The following table contains the lattice parameter a and band gap of 8 crystals of space group P-43m. All values are calculated, using r2SCAN+D3(BJ) in the unnamed code.

```
crystal    a (Å)  band gap (eV)
ZnCd3Te4  6.4065           1.33
Zn3CdTe4  6.1874           1.61
ZnCd3Se4  5.9814           1.23
Zn3CdSe4  5.7509           1.64
TaCu3Se4  5.6051           1.76
Zn3BeSe4  5.5095           2.56
Zn3CdS4   5.4828           2.36
CuBC4N4   5.3701           3.48
```

Crystals with a larger band gap tend to have a smaller lattice parameter a. The tendency does not hold for ZnCd3Te4 and ZnCd3Se4. Although the band gap of ZnCd3Te4 is larger (1.33 eV, compared with 1.23 eV), its lattice parameter a of 6.4065 Å is larger than the 5.9814 Å of ZnCd3Se4.

Of the crystals in the table, CuBC4N4 has the largest band gap (3.48 eV) and ZnCd3Se4 the smallest (1.23 eV). The mean band gap is 1.63 eV among the 5 crystals that contain cadmium and 2.60 eV among those that do not.